## Table of formation energy and Fermi velocity for crystals of space group P-3m1 that contain nitrogen

The workflow computed formation energy and Fermi velocity for 6 crystals of space group P-3m1 that contain nitrogen. It used rev-vdW-DF2 as the method and VASP 6.6.1 as the program. The results are collected in the following table. The mean atomic mass is not a calculated result. It follows directly from the chemical formula.

```
crystal,mean atomic mass (u),formation energy (eV/atom),mean Fermi velocity (×10⁵ m/s)
B2AsN,28,1.251,8.883
B2PN,17,1.094,9.626
In2PN,69,0.365,6.668
Ga2PN,46,0.248,8.806
Al2PN,25,-0.384,9.685
HfMoN2,76,-1.050,3.713
```

- The data show an inverse tendency. A higher mean atomic mass generally comes with a lower Fermi velocity.
- Compare Al2PN with B2PN. The mean atomic mass is 25 u for Al2PN and 17 u for B2PN, so it is higher for Al2PN. The Fermi velocity is 9.685 ×10⁵ m/s for Al2PN and 9.626 ×10⁵ m/s for B2PN, which is higher for Al2PN.
- The Fermi velocity ranges from 3.713 ×10⁵ m/s for HfMoN2 to 9.685 ×10⁵ m/s for Al2PN.